Minimum direct gaps of 9 crystals that contain gallium, from HSEsol calculations in the unnamed code. The structures used had been relaxed with r2SCAN. The mean atomic mass is not a calculated result. It follows from the formula.

```json
[
  {"crystal": "Ga2BSbAs2 (P3m1)", "mean atomic mass (u)": 70.31, "minimum direct gap (eV)": 1.441},
  {"crystal": "Ga2Ru (Fddd)", "mean atomic mass (u)": 80.17, "minimum direct gap (eV)": 1.490},
  {"crystal": "ScAl2GaN4 (P4/mmm)", "mean atomic mass (u)": 28.08, "minimum direct gap (eV)": 1.880},
  {"crystal": "GaInCu2O4 (C2/m)", "mean atomic mass (u)": 46.95, "minimum direct gap (eV)": 2.130},
  {"crystal": "GaInAg2O4 (C2/m)", "mean atomic mass (u)": 58.03, "minimum direct gap (eV)": 2.154},
  {"crystal": "Y2GaInN4 (R-3m)", "mean atomic mass (u)": 52.30, "minimum direct gap (eV)": 2.836},
  {"crystal": "Sc3AlGa2N6 (Cm)", "mean atomic mass (u)": 32.11, "minimum direct gap (eV)": 3.290},
  {"crystal": "GaAlN2 (C2/m)", "mean atomic mass (u)": 31.18, "minimum direct gap (eV)": 3.559},
  {"crystal": "AlGaBN3 (P3m1)", "mean atomic mass (u)": 24.92, "minimum direct gap (eV)": 4.676}
]
```

On the whole, the higher the mean atomic mass, the smaller the minimum direct gap. For Y2GaInN4 the mean atomic mass is higher than for ScAl2GaN4 (52.30 u, 28.08 u), but the minimum direct gap is larger (2.836 eV, 1.880 eV). Mean minimum direct gap: 3.248 eV for the 5 crystals that contain nitrogen, 1.804 eV for the rest.

These calculations do not show whether all of these crystals can be made. Some exist only on paper.